**Comparing density and mean nearest-neighbour distance across crystals that contain germanium**

For 14 crystals that contain germanium, we compute the density and mean nearest-neighbour distance with PET-OMat-S, using UPET, and collect the results in the table below. The mean atomic mass does not come from the calculations. It follows directly from the chemical formula.

```
crystal      structure  density (g/cm³)  mean atomic mass (u)  mean nearest-neighbour distance (Å)
Ti2TaNi3Ge3       Amm2            8.764                  74.5                                 2.47
CoPdSiGe          Pmm2            8.062                  66.5                                 2.40
Ge2Sn5C3          Imm2            6.153                  77.5                                 2.31
SiGe10Pb            P1            5.926                  80.1                                 2.53
Si3Ge8Pb3           Cm            5.802                  91.9                                 2.51
SiGe4Sn4C         Imm2            5.372                  80.5                                 2.43
Ge3Sn             C2/m            5.159                  84.1                                 2.55
SrCoGe2O6         C2/c            4.932                  38.8                                 1.87
Si3Ge7            Imm2            4.339                  59.3                                 2.42
Si5Ge4Sn3         P31m            4.307                  65.6                                 2.49
SiGeN2O             Cc            3.653                  28.9                                 1.71
Si7Ge3C2            Cm            3.513                  36.5                                 2.11
Si4Ge             Imma            2.928                  37.0                                 2.38
HfSi2GeO8         P3m1            2.845                  36.3                                 1.67
```

The density ranges from 2.845 g/cm³ for HfSi2GeO8 up to 8.764 g/cm³ for Ti2TaNi3Ge3. Most crystals follow one pattern here: the higher the density, the higher the mean atomic mass. Compared with Ge3Sn, CoPdSiGe goes against the trend. It has a higher density, 8.062 g/cm³ instead of 5.159 g/cm³, and still its mean atomic mass of 66.5 u is lower than the 84.1 u of Ge3Sn. Although its atoms are heavier, Ge3Sn is less dense than CoPdSiGe because each atom occupies more space (27.083 Å³ compared with 13.700 Å³). Density equals mean atomic mass over volume per atom, so this difference decides the result. If we split the table, the 3 crystals that contain oxygen reach a mean density of 3.810 g/cm³, and the rest reach 5.484 g/cm³.